Calculated minimum optical phonon frequency and formation energy for a set of crystals of three elements

The table below collects the minimum optical phonon frequency and formation energy of 17 crystals of three elements, all of which were calculated at the PET-OMAD-S level with UPET.

\begin{tabular}{lrrr}
\hline
crystal & structure & min. optical phonon at Γ (cm⁻¹) & formation energy (eV/atom) \\
\hline
Zr3Hf4N7 & R-3m & 67.1 & -1.96 \\
Cd6TeSe5 & R3 & 30.9 & -0.53 \\
Sc5InN6 & P2/m & 126.9 & -1.70 \\
YAlN2 & R3m & 143.2 & -1.27 \\
W2MoSi6 & Fmmm & 140.0 & -0.50 \\
Si2Ge3C & Cm & 44.6 & 0.36 \\
AlB5Sb6 & P3m1 & 41.7 & 0.37 \\
HfTiSi4 & P2/c & 85.9 & -0.63 \\
HfWSi2 & P4/mmm & 42.2 & -0.27 \\
W2Si3Ge & Amm2 & 145.4 & -0.32 \\
In3SbS3 & R3c & 43.9 & -0.37 \\
TiInAg2 & Heusler & 111.3 & -0.04 \\
Mo2SbAs & P-6m2 & 151.9 & -0.06 \\
Hf3Ta2N5 & C2/m & 70.8 & -1.61 \\
Hf3AlN2 & Immm & -53.2 & -0.97 \\
TaSi3C4 & Cm & 148.7 & 0.32 \\
Sc3HfN4 & Pm-3m & 198.4 & -2.13 \\
\hline
\end{tabular}

Knowing the minimum optical phonon frequency of a crystal in this set says little about its formation energy, since the two vary without any evident pattern.

Imaginary phonon frequencies appear in the table with a negative sign. Wherever they occur, the structure in its present form is not stable.